**Crystals of four elements, band gap, effective electron mass and effective hole mass**

I calculated the band gap, effective electron mass and effective hole mass of 13 crystals of four elements with PBE+D3 in GPAW, and the table below lists the results. The crystal structures had been relaxed with PBE+D3(BJ) before these calculations. Mean atomic masses follow from the formulas alone.

```
crystal      structure  band gap (eV)  electron mass (mₑ)  hole mass (mₑ)  mean atomic mass (u)
CuAuO4F2            C2           0.48               0.909           2.253                    45
Bi4S4Br3Cl          Pm           1.87               0.429           0.820                   103
Bi2S2BrCl       Pmn2_1           1.86               0.440           0.753                   100
Bi4S4BrCl3          Pm           1.82               0.487           0.722                    96
LuTlPI             R3m           1.59               0.588           0.459                   134
Bi2Sb2TeS5          Cm           0.33               0.521           0.402                    95
Ga4In4Se5S3       P3m1           0.60               0.122           0.254                    77
Ga3InSe3S         P3m1           0.69               0.120           0.242                    74
GaIn2Se2S           Cm           0.41               0.093           0.158                    82
GaIn3Se3S         P3m1           0.39               0.086           0.148                    85
Ga3InTeSe3        P3m1           0.38               0.079           0.131                    86
GaInTeSe           R3m           0.37               0.072           0.127                    98
BiSbTeSe2          R3m           0.34               0.121           0.124                   123
```

As a rough rule, a larger effective electron mass comes with a larger effective hole mass in these crystals. One exception is LuTlPI: its effective electron mass is larger than that of Bi4S4Br3Cl (0.588 mₑ against 0.429 mₑ), yet its effective hole mass is smaller (0.459 mₑ against 0.820 mₑ). BiSbTeSe2 and GaIn3Se3S likewise do not fit. I get a larger effective electron mass for BiSbTeSe2 (0.121 mₑ) than for GaIn3Se3S (0.086 mₑ), and still the effective hole mass of BiSbTeSe2 (0.124 mₑ) is smaller than that of GaIn3Se3S (0.148 mₑ). Taking only the 7 crystals that contain selenium, I get a mean effective electron mass of 0.099 mₑ. The others give 0.562 mₑ. The effective electron mass runs from 0.072 mₑ for GaInTeSe up to 0.909 mₑ for CuAuO4F2.